The calculations cover 19 crystals of three elements. They were run with rev-vdW-DF2 in CP2K. The table collects the resulting densities of states near the Fermi level. Before these calculations, all structures had been relaxed with PBEsol. The mean atomic mass follows from the formula, not from the calculations.

```
crystal	structure	mean atomic mass (u)	DOS within 0.2 eV of the Fermi level (states/eV per atom)
GaSiN2	P6_3/mmc	31.5	0.41
Si5Ge2C	Pmm2	37.2	0.03
CoNiSi2	Pmn2_1	43.4	0.33
ZrMoSi4	F222	49.9	0.33
Al2GaCu2	P3m1	50.2	0.32
V2SeS	C2/m	53.2	0.98
Mg2CuSn	F-43m	57.7	0.43
Zr4TaC5	I4/mmm	60.6	0.20
HfMoSi4	F222	64.5	0.31
LaRhSi3	I4mm	65.2	0.34
Ta2NbSi6	C222	69.3	0.34
TiTa2C3	P-3m1	74.3	0.30
Ta2NbC3	P-3m1	81.8	0.30
ZrHf3N4	C2/m	85.3	0.30
Al4NiPt3	R3	94.0	0.19
Ta3CN2	Amm2	97.1	0.22
CuAg2Sn	Pmm2	99.5	0.26
CuAuSn2	Pnnm	124.5	0.32
Ta3Al2W3	R32	143.5	0.85
```

The density of states near the Fermi level does not follow the mean atomic mass in any clear way. Neither rises nor falls with the other. Split the table into two groups. The 5 crystals that contain carbon average 0.21 states/eV per atom in density of states near the Fermi level. The rest average 0.41 states/eV per atom.